## Mean nearest-neighbour distance, elastic constant C11, elastic constant C44 and maximum zone-centre phonon frequency without LO shift for crystals of space group P4/mmm

GPAW 26.7.0 calculations with PBE gave the mean nearest-neighbour distance, elastic constant C11, elastic constant C44 and maximum zone-centre phonon frequency without LO shift of the 9 crystals of space group P4/mmm tabulated below.

| crystal | mean nearest-neighbour distance (Å) | C11 (GPa) | C44 (GPa) | max. phonon at Γ, no LO shift (cm⁻¹) |
|---|---|---|---|---|
| Na2TaNbO6 | 2.15 | 322.63 | 77 | 892.81 |
| Ta3NbC4 | 2.23 | 615.03 | 184 | 637.02 |
| TaWC2 | 2.21 | 605.24 | 163 | 606.65 |
| VMoC2 | 2.13 | 570.48 | 157 | 596.46 |
| YAlN2 | 2.29 | 358.50 | 145 | 594.12 |
| ZrHfN2 | 2.28 | 468.92 | 119 | 493.18 |
| TiTaW2 | 2.78 | 308.71 | 68 | 257.86 |
| TaW2Mo | 2.78 | 418.51 | 108 | 225.94 |
| Y2ZnRh | 3.01 | 117.75 | 31 | 178.74 |

Where the elastic constant C44 is higher, the elastic constant C11 is mostly higher as well. YAlN2 is an exception: its elastic constant C44 is higher than that of ZrHfN2 (145 GPa against 119 GPa), yet its elastic constant C11 is lower (358.50 GPa against 468.92 GPa). The highest elastic constant C11 belongs to Ta3NbC4 (615.03 GPa), the lowest elastic constant C11 to Y2ZnRh (117.75 GPa).